**Bulk modulus and estimated Vickers hardness of crystals that contain arsenic**

For 15 crystals that contain arsenic we calculated the bulk modulus and estimated Vickers hardness with SevenNet-l3i5, using SevenNet 0.13.0. The results are collected in the table below.

| crystal | structure | bulk modulus (GPa) | estimated Vickers hardness (GPa) |
|---|---|---|---|
| Al4AsP3 | P-4m2 | 83 | 5.90 |
| Al3Ga3As2P4 | Cm | 74 | 5.58 |
| AlGaAsP | I2_12_12_1 | 73 | 5.28 |
| Ga5AsP4 | R3m | 69 | 5.58 |
| AlGa4As4N | I-4m2 | 66 | 4.14 |
| Al2GaBAs4 | Cm | 65 | 4.57 |
| Ga6As5P | P3m1 | 62 | 4.68 |
| Al3SbAs2 | C222 | 60 | 3.98 |
| Al3Ga3SbAs5 | P3m1 | 59 | 4.20 |
| Al2In4As5P | Cm | 56 | 3.89 |
| AlGa4InAs6 | P3m1 | 55 | 4.16 |
| Al4In4Sb3AsP4 | Cm | 54 | 3.84 |
| Ga4In2SbAs4P | Pm | 53 | 4.11 |
| AlIn5Sb2As4 | C222 | 47 | 2.82 |
| Ga2SbAs | P3m1 | 44 | 3.36 |

The bulk modulus spans a range from 44 GPa for Ga2SbAs up to 83 GPa for Al4AsP3. The table shows a positive tendency between bulk modulus and estimated Vickers hardness. A higher bulk modulus mostly comes with a higher estimated Vickers hardness. When Al3SbAs2 and AlGa4InAs6 are compared, the tendency is reversed: Al3SbAs2 has the higher bulk modulus, 60 GPa against 55 GPa, yet its estimated Vickers hardness is lower, 3.98 GPa against 4.16 GPa. A second exception is AlGa4As4N, which has a higher bulk modulus than Ga6As5P (66 GPa against 62 GPa), yet its estimated Vickers hardness is lower than that of Ga6As5P (4.14 GPa against 4.68 GPa). For the 6 crystals that contain antimony, the mean bulk modulus comes to 53 GPa. For all others it comes to 67 GPa.